Crystals that contain phosphorus compared by densities of states near the Fermi level

None of the numbers in this table were measured. They are the densities of states near the Fermi level of 11 crystals that contain phosphorus, computed with r2SCAN in VASP. The atomic positions and cell shapes come from an earlier relaxation with PBE, a different method from the one used for the values themselves. Only the mean atomic mass does not come from the calculations, since it is determined by the formula.

| crystal | mean atomic mass (u) | DOS within 0.2 eV of the Fermi level (states/eV per atom) |
|---|---|---|
| AlInSbP (P3m1) | 74 | 0.035 |
| LaPbP (P-6m2) | 126 | 0.494 |
| InB2P3 (P3m1) | 38 | 0.202 |
| ScP (rock salt) | 38 | 0.103 |
| AlGa2AuP4 (Pm) | 61 | 0.303 |
| Ga2SbAsP2 (Imm2) | 66 | 0.115 |
| MgSiP2 (R-3m) | 29 | 0.326 |
| CrP (Pnma) | 41 | 0.776 |
| Mo2AsP (Pmn2_1) | 74 | 0.505 |
| Ga2SbP (R3m) | 73 | 0.026 |
| BeInP (P4/nmm) | 52 | 0.187 |

Of all the crystals in the table, CrP has the highest density of states near the Fermi level, at 0.776 states/eV per atom, and Ga2SbP has the lowest, at 0.026 states/eV per atom. The density of states near the Fermi level does not appear to follow the mean atomic mass in any clear way for this set of crystals. The 3 crystals that contain antimony have a mean density of states near the Fermi level of 0.059 states/eV per atom, while the rest average 0.362 states/eV per atom. These results say nothing about whether each crystal can be made in practice, and some of the crystals exist only as calculated structures.